### Computed density of states near the Fermi level and formation energy across crystals of three elements

None of the values below were measured. The density of states near the Fermi level and formation energy of these 15 crystals of three elements were calculated with LDA in GPAW. The column for mean atomic mass is the exception here: it is read off the formula, not computed.

| crystal | DOS within 0.2 eV of the Fermi level (states/eV per atom) | formation energy (eV/atom) | mean atomic mass (u) |
|---|---|---|---|
| TiTaMo2 (Pmmm) | 1.098 | -0.086 | 105.2 |
| TaSiGe2 (P-4m2) | 0.748 | 0.713 | 88.6 |
| TaNbMo2 (Cmmm) | 0.637 | -0.100 | 116.4 |
| TiVSi4 (Amm2) | 0.503 | -0.509 | 35.2 |
| NbW2Mo3 (C2/m) | 0.486 | -0.058 | 124.7 |
| AlMo6Si (Pm-3) | 0.483 | -0.320 | 78.8 |
| HfTiSi2 (Pmmm) | 0.482 | -0.556 | 70.6 |
| TaSnS4 (P-6m2) | 0.473 | -0.702 | 71.3 |
| CaNi2As2 (I4/mmm) | 0.465 | -0.739 | 61.5 |
| TaSiGe (Fdd2) | 0.353 | -0.376 | 93.9 |
| CsSn4As3 (P4/mmm) | 0.308 | -0.055 | 104.1 |
| HfTiSi2 (P2_1/m) | 0.268 | -0.856 | 70.6 |
| InAuTe2 (P3m1) | 0.249 | -0.134 | 141.7 |
| HfTaSi4 (F222) | 0.218 | -0.578 | 78.6 |
| CrWSi4 (Cmmm) | 0.114 | -0.404 | 58.0 |

By and large, the higher the formation energy, the higher the mean atomic mass. TaSiGe2 and InAuTe2 go against this tendency. TaSiGe2 has the higher formation energy (0.713 eV/atom against -0.134 eV/atom), yet its mean atomic mass is lower than that of InAuTe2: 88.6 u compared with 141.7 u.

For formation energy, the 3 crystals that contain hafnium average -0.663 eV/atom, against -0.231 eV/atom for the others. Looking at formation energy alone, TaSiGe2 leads with 0.713 eV/atom, and HfTiSi2 (P2_1/m) trails with -0.856 eV/atom.